Calculated volume per atom and density of crystals that contain lead

For this exercise, the volume per atom and density of 8 crystals that contain lead were calculated with PET-MAD-S 1.6, using UPET, and collected in the table below. Only the mean atomic mass was independent of the calculations, being fixed by the formula of each crystal.

| crystal | volume per atom (Å³) | mean atomic mass (u) | density (g/cm³) |
|---|---|---|---|
| SnPbTe2 (P4/mmm) | 33.88 | 145.28 | 7.12 |
| Si2Ge2SnPb (Cm) | 26.26 | 87.89 | 5.56 |
| Ge2SnPb5C2 (R3m) | 25.95 | 132.40 | 8.47 |
| ScPb2PS6 (Fm-3m) | 21.23 | 68.27 | 5.34 |
| PbHCl (P6_3/mmc) | 19.86 | 81.22 | 6.79 |
| WGe4PbO8 (P2/m) | 16.01 | 57.83 | 6.00 |
| ZrSnPb2O6 (Fm-3m) | 13.94 | 72.03 | 8.58 |
| NbInPb2O6 (P4/mmm) | 13.85 | 71.81 | 8.61 |

Reading down the column, we found the largest volume per atom for SnPbTe2 (33.88 Å³) and the smallest volume per atom for NbInPb2O6 (13.85 Å³). As a rule, though not without exceptions, the crystals with the higher mean atomic mass were also those with the larger volume per atom. One exception was ZrSnPb2O6. Its mean atomic mass of 72.03 u was higher than the 68.27 u of ScPb2PS6, but its volume per atom of 13.94 Å³ was smaller than the 21.23 Å³ of ScPb2PS6. Another departure appeared when NbInPb2O6 was compared with WGe4PbO8. Although NbInPb2O6 had a higher mean atomic mass (71.81 u versus 57.83 u), the volume per atom we obtained for it, 13.85 Å³, was smaller than that of WGe4PbO8, which was 16.01 Å³. For the 3 entries that contain oxygen, the mean volume per atom came to 14.60 Å³, whereas the other entries gave 25.44 Å³.